Films that contain rubidium and their calculated band gap and surface energy

The entries in the table are the band gap and surface energy of 14 films that contain rubidium, computed with PBE in VASP.

| crystal | crystal structure | film | band gap (eV) | surface energy (J/m²) |
|---|---|---|---|---|
| RbRuMoAs2(100) | I-4m2 | 5.8 Å | 0.00 | 1.10 |
| RbLaO2(11-20) | R-3m | 3.8 Å | 2.16 | 0.52 |
| RbScO2(11-20) | P6_3/mmc | 6.6 Å | 2.30 | 0.52 |
| RbLuSO(11-20) | R3m | 5.5 Å | 1.99 | 0.43 |
| CsRbH2(11-20) | R-3m | 11.0 Å | 2.03 | 0.22 |
| Rb4AuIrC4(11-20) | P-3m1 | 5.5 Å | 0.27 | 0.17 |
| Rb3As(0001) | P6_3/mmc | 21.8 Å | 0.00 | 0.17 |
| CsRbI2(11-20) | R-3m | 8.1 Å | 3.18 | 0.15 |
| Rb3Bi(0001) | P6_3/mmc | 17.4 Å | 0.00 | 0.15 |
| Rb2BrCl(110) | P4/mmm | 14.5 Å | 3.87 | 0.15 |
| RbF(001) | rock salt | 11.5 Å | 4.84 | 0.14 |
| Rb5H4Cl(001) | I4/mmm | 6.2 Å | 2.78 | 0.10 |
| RbAuBr3(010) | C2/m | 14.9 Å | 0.94 | 0.09 |
| Rb2SnBr6(111) | Fm-3m | 6.4 Å | 1.73 | 0.05 |

The band gap does not follow the surface energy in any recognisable way here.